The defect formation energy, maximum gap near the Fermi level and maximum shift of a host atom of point defects in crystals that contain oxygen

Calculations with PBE in Quantum ESPRESSO 7.5 have given us the defect formation energy, maximum gap near the Fermi level and maximum shift of a host atom of 9 point defects in crystals that contain oxygen, which are set out in the table below.

| crystal | crystal structure | defect | defect formation energy (eV) | max. gap near the Fermi level (eV) | max. shift of a host atom (Å) |
|---|---|---|---|---|---|
| SiO2 | C2 | H interstitial, cell of 25 atoms | 2.3 | 4.7 | 0.0 |
| La3YO6 | P3m1 | O vacancy (site 3 of 6), cell of 29 atoms | 6.0 | 2.8 | 0.1 |
| LiO | P6_3/mmc | Li vacancy (site 2 of 2), cell of 31 atoms | 0.4 | 2.0 | 0.1 |
| YAuO2 | P6_3/mmc | Y-on-Au antisite, −1.5% biaxial strain in the (0001) plane, cell of 32 atoms | -2.5 | 1.6 | 0.2 |
| Mg4SiGeO8 | P3m1 | Ge-on-Mg antisite (site 1 of 2), cell of 28 atoms | 5.1 | 2.1 | 0.2 |
| AlGaCu2O4 | P2/m | Ga vacancy, cell of 31 atoms | 5.5 | 1.9 | 0.2 |
| MgZn2O3 | Cmc2_1 | O vacancy (site 3 of 3), cell of 23 atoms | 4.6 | 1.5 | 0.3 |
| AlIn3O6 | R3 | Al interstitial, cell of 41 atoms | 1.3 | 1.2 | 0.7 |
| Al2O3 | R3m | Al interstitial, cell of 36 atoms | 6.1 | 1.5 | 2.1 |

Looking across the table, the maximum gap near the Fermi level and the maximum shift of a host atom mostly move in opposite directions, so that a larger maximum gap near the Fermi level usually comes with a smaller maximum shift of a host atom. The comparison between the Ge-on-Mg antisite in Mg4SiGeO8 and the Li vacancy in LiO runs the other way. Although the maximum gap near the Fermi level of the Ge-on-Mg antisite in Mg4SiGeO8 is larger, at 2.1 eV against 2.0 eV, its maximum shift of a host atom is larger, at 0.2 Å against 0.1 Å. Taking the mean maximum gap near the Fermi level separately, we obtain 1.5 eV for the 3 crystals that contain aluminium and 2.5 eV for all others. Among these crystals, the H interstitial in SiO2 has the largest maximum gap near the Fermi level, at 4.7 eV, while the Al interstitial in AlIn3O6 has the smallest, at 1.2 eV.

All defects considered here are neutral, with energies given for atoms exchanged with the pure elements.